The table lists the shear modulus and lattice parameter a of 6 crystals with the antifluorite structure that contain sulfur, calculated with PBE in VASP 6.6.1.

| crystal | shear modulus (GPa) | a (Å) |
|---|---|---|
| Cs2S | 5.57 | 8.23 |
| Rb2S | 7.54 | 7.84 |
| K2S | 9.71 | 7.47 |
| Na2S | 18.05 | 6.56 |
| Li2S | 32.90 | 5.71 |
| Cu2S | 21.44 | 5.58 |

In general, where the lattice parameter a is larger, the shear modulus is lower. One exception is Li2S compared with Cu2S. Its lattice parameter a is larger (5.71 Å against 5.58 Å), while its shear modulus is higher (32.90 GPa against 21.44 GPa). Moving one element down its group, the shear modulus falls at each step: Li2S 32.90 GPa, Na2S 18.05 GPa, K2S 9.71 GPa, Rb2S 7.54 GPa, Cs2S 5.57 GPa. Li2S has the highest shear modulus in the table, at 32.90 GPa, and Cs2S the lowest, at 5.57 GPa.